For 8 point defects in crystals that contain gold, the table shows the distance to the site's neighbours and change in volume per atom. These were obtained from PET-OMAD-S calculations in UPET.

| crystal | crystal structure | defect | mean distance to neighbours (Å) | change in volume (%) |
|---|---|---|---|---|
| Mg5Au | R32 | Cu-doped, cell of 24 atoms | 3.0157 | -0.2 |
| NbAu2 | P6/mmm | Ti-doped, cell of 27 atoms | 2.9570 | -0.2 |
| ZrAu2 | I4/mmm | Cd-doped, cell of 27 atoms | 2.9257 | 0.7 |
| AuSb2 | Pa-3 | 12.5% Bi | 2.8760 | 1.4 |
| Mg3Au | P6_3/mmc | Cu-doped, −0.8% biaxial strain in the (0001) plane, cell of 32 atoms | 2.8368 | -0.7 |
| CuAu5Sn6 | C2/m | Ag-doped, cell of 36 atoms | 2.8217 | 0.0 |
| CuAu | P4/mmm | Pt-doped, cell of 32 atoms | 2.6959 | -0.5 |
| InAuO2 | R-3m | 25% N | 2.1315 | -0.1 |

In this table, the distance to the site's neighbours and the change in volume per atom show no clear relation. Compare Ti-doped NbAu2 with Cd-doped ZrAu2. Their values of distance to the site's neighbours are close, at 2.9570 Å and 2.9257 Å. Their values of change in volume per atom are not: -0.2 % and 0.7 %.